# Calculated densities for crystals of space group I4/mmm

For 12 crystals of space group I4/mmm, the densities were calculated with PBE using VASP 6.6.1, and the results are collected in the table below. The mean atomic mass needs no calculation, since it follows from the formula alone.

| crystal | mean atomic mass (u) | density (g/cm³) |
|---|---|---|
| TaSi2 | 79.0 | 8.89 |
| La5O | 118.4 | 4.93 |
| Si2Bi2S | 101.2 | 6.99 |
| Mg3B | 20.9 | 2.06 |
| RbGe2 | 76.9 | 4.26 |
| KCd2 | 88.0 | 4.34 |
| Ta3P4 | 95.2 | 10.46 |
| BiTe | 168.3 | 8.12 |
| Be2Au2Ru | 102.6 | 12.50 |
| Au2Mo | 163.3 | 15.83 |
| SiC | 20.0 | 3.99 |
| Be2TlSi2 | 55.7 | 5.75 |

At the top of the range for density is Au2Mo, with 15.83 g/cm³. At the bottom is Mg3B, with 2.06 g/cm³. The mean atomic mass and the density broadly move together. A crystal with a higher mean atomic mass will usually have a higher density, though not always. The trend does not hold everywhere. Compare La5O and TaSi2, with a mean atomic mass of 118.4 u and 79.0 u respectively. Although La5O has the higher mean atomic mass, its density of 4.93 g/cm³ is lower than the 8.89 g/cm³ found for TaSi2. The volume per atom of La5O is 39.88 Å³, compared with 14.77 Å³ for TaSi2. Density is the mean atomic mass over the volume per atom, so the extra room taken by the atoms of La5O outweighs their greater mass and makes it the less dense crystal. Comparing BiTe with Be2Au2Ru gives another counter-example: the mean atomic mass of BiTe is 168.3 u and that of Be2Au2Ru is 102.6 u, so BiTe has the higher mean atomic mass, but its density is lower, at 8.12 g/cm³ against 12.50 g/cm³. Density is the mean atomic mass divided by the volume per atom. For BiTe the mean atomic mass is higher than for Be2Au2Ru, but the volume per atom is larger as well (34.42 Å³ against 13.63 Å³), and this is enough to make BiTe the less dense of the two. A similar mean atomic mass does not imply a similar density. For Si2Bi2S and Be2Au2Ru the mean atomic masses are 101.2 u and 102.6 u, whereas the densities are 6.99 g/cm³ and 12.50 g/cm³.